## Calculated band gaps of crystals that contain tellurium

Using VASP with rSCAN, the band gaps were calculated for 11 crystals that contain tellurium, and the table below gives the values. Structural relaxation had already been done with r2SCAN, and the calculations use those structures. Derived from the formula alone, the mean atomic mass is not a calculated result.

| crystal | band gap (eV) | mean atomic mass (u) |
|---|---|---|
| V3Ag2TeS6 (P-62m) | 0.000 | 57 |
| GeBi2Te4 (I-4m2) | 0.000 | 143 |
| Sb3Te4 (P6_3/m) | 0.000 | 125 |
| Zn4Hg5Te6S3 (P1) | 0.000 | 118 |
| CaPdTe (I4_1md) | 0.000 | 91 |
| Fe2Te3Se (Pm) | 0.297 | 96 |
| FeTe2 (Pnnm) | 0.367 | 104 |
| ZnCd3HgTe4Se (C222) | 0.710 | 119 |
| ZnPbTeS (R3m) | 1.040 | 108 |
| ZnCd2Te3 (Pm) | 1.202 | 112 |
| YTeCl (P6_3mc) | 1.949 | 84 |

No clear relation between band gap and mean atomic mass appears in this table.